Calculations with LDA in Quantum ESPRESSO give the band gaps listed below for 18 crystals that contain sulfur. All calculations use crystal structures that had previously been relaxed with r2SCAN. The column of mean atomic mass requires no calculation, as it is determined by the formula.

\begin{tabular}{lrr}
\hline
crystal & mean atomic mass (u) & band gap (eV) \\
\hline
Pb5Se3S2 (C2/m) & 133.7 & 0.28 \\
CdHgS2 (R3m) & 94.3 & 0.00 \\
GaAuS2 (P-3m1) & 82.7 & 0.00 \\
ZnCd3Se2S2 (Pmm2) & 78.1 & 0.55 \\
KIrS2 (P-3m1) & 73.9 & 1.09 \\
Zn2CdSe2S (Imm2) & 72.2 & 0.76 \\
ScCuTeS (Pmm2) & 67.0 & 0.00 \\
Na3TaSe3S (R3m) & 64.9 & 2.70 \\
Zn3Cd2SeS4 (Cm) & 62.8 & 1.08 \\
LaSO (Cmce) & 62.3 & 1.37 \\
Co4Se5S3 (R3) & 60.6 & 0.00 \\
Zn2BeSe2S (Imm2) & 55.0 & 1.83 \\
Zn5SeS4 (I-4m2) & 53.4 & 1.62 \\
Ni3S2 (R32) & 48.0 & 0.00 \\
Hf2Si2SO7 (Cm) & 46.4 & 3.32 \\
VCu3S4 (I-42m) & 46.2 & 0.00 \\
TiNbS4 (Pmn2\_1) & 44.8 & 0.00 \\
Ti4FeS8 (C2/m) & 38.8 & 0.00 \\
\hline
\end{tabular}

Although the mean atomic mass of Hf2Si2SO7 (46.4 u) is close to that of VCu3S4 (46.2 u), their band gap differs clearly: 3.32 eV against 0.00 eV. Knowing the mean atomic mass of a crystal in this table gives no clear indication of its band gap.

Band gaps calculated with LDA are usually smaller than measured ones.